Crystals that contain sodium: density, mean nearest-neighbour distance and Young's modulus

Here are 15 crystals that contain sodium together with their density, mean nearest-neighbour distance and Young's modulus. These values are calculated, not measured: the method is PBEsol, and the program is GPAW.

```
crystal	structure	density (g/cm³)	mean nearest-neighbour distance (Å)	Young's modulus (GPa)
NaPb3	Cu3Au type	9.43	3.423	36
KNa2Bi	Heusler	4.06	3.392	30
KNaI2	R-3m	3.50	3.296	19
Na2Tl	P6/mmm	5.06	3.163	19
NaSr2SiI	P4mm	2.79	3.018	18
CsRbNaYCl6	F-43m	3.04	2.836	29
NaAlTe2	I4/mcm	4.55	2.833	24
NaCuS	P4/nmm	4.01	2.557	73
Rb2KNaS6	Cm	2.70	2.516	24
RbNaS3	Cmc2_1	2.52	2.489	25
K2NaInF6	Fm-3m	3.48	2.277	58
NaLiH2	P4/mmm	1.20	2.224	64
K2NaScF6	Fm-3m	2.85	2.223	63
Na2TaNbO6	P4/mmm	5.63	2.130	283
NaLi3H4	Pm-3m	1.03	2.128	76
```

Here the two properties run against each other: where the Young's modulus is higher, the mean nearest-neighbour distance is usually smaller. An exception appears with NaPb3 and NaAlTe2. Although NaPb3 has the higher Young's modulus (36 GPa against 24 GPa), its mean nearest-neighbour distance of 3.423 Å is larger than the 2.833 Å of NaAlTe2. KNa2Bi and Rb2KNaS6 also go against the tendency. The Young's modulus of KNa2Bi is higher (30 GPa versus 24 GPa), and still the mean nearest-neighbour distance of KNa2Bi, at 3.392 Å, is larger than that of Rb2KNaS6, at 2.516 Å. The highest Young's modulus in the table belongs to Na2TaNbO6 (283 GPa). The lowest belongs to NaSr2SiI (18 GPa).